## Point defects in crystals that contain manganese: distance to the site's neighbours and maximum atomic spin moment

Calculations with PBE in GPAW provided the distance to the site's neighbours and maximum atomic spin moment of 10 point defects in crystals that contain manganese, which are summarized in the table below.

```json
[
  {"crystal": "Rb2MnS2", "crystal structure": "Ibam", "defect": "12.5% Ba", "mean distance to neighbours (Å)": 3.468, "max. spin moment of an atom (μB)": 4.003},
  {"crystal": "MnZn", "crystal structure": "CsCl type", "defect": "Cd-doped, cell of 32 atoms", "mean distance to neighbours (Å)": 2.708, "max. spin moment of an atom (μB)": 3.291},
  {"crystal": "K2MnTe2", "crystal structure": "Ibam", "defect": "12.5% Sb", "mean distance to neighbours (Å)": 2.667, "max. spin moment of an atom (μB)": 4.085},
  {"crystal": "MnSi", "crystal structure": "P2_13", "defect": "25% Zn", "mean distance to neighbours (Å)": 2.641, "max. spin moment of an atom (μB)": 1.500},
  {"crystal": "NaMnAs", "crystal structure": "P4/nmm", "defect": "Mg-doped, cell of 24 atoms", "mean distance to neighbours (Å)": 2.638, "max. spin moment of an atom (μB)": 3.571},
  {"crystal": "Mn2P", "crystal structure": "P-62m", "defect": "16.7% Se", "mean distance to neighbours (Å)": 2.523, "max. spin moment of an atom (μB)": 2.708},
  {"crystal": "NaLiMn2S4", "crystal structure": "Pmm2", "defect": "6.25% As", "mean distance to neighbours (Å)": 2.446, "max. spin moment of an atom (μB)": 3.850},
  {"crystal": "MnGa2S4", "crystal structure": "I-4", "defect": "10% Zn", "mean distance to neighbours (Å)": 2.351, "max. spin moment of an atom (μB)": 4.083},
  {"crystal": "MnP4", "crystal structure": "P-1", "defect": "25% Fe", "mean distance to neighbours (Å)": 2.265, "max. spin moment of an atom (μB)": 0.639},
  {"crystal": "KMnF3", "crystal structure": "cubic perovskite", "defect": "14.3% Cu", "mean distance to neighbours (Å)": 2.169, "max. spin moment of an atom (μB)": 4.391}
]
```

Of all entries, MnP4 with 25% Fe shows the smallest maximum atomic spin moment, 0.639 μB, and KMnF3 with 14.3% Cu the largest, 4.391 μB. For these crystals, knowing the maximum atomic spin moment says little about the distance to the site's neighbours.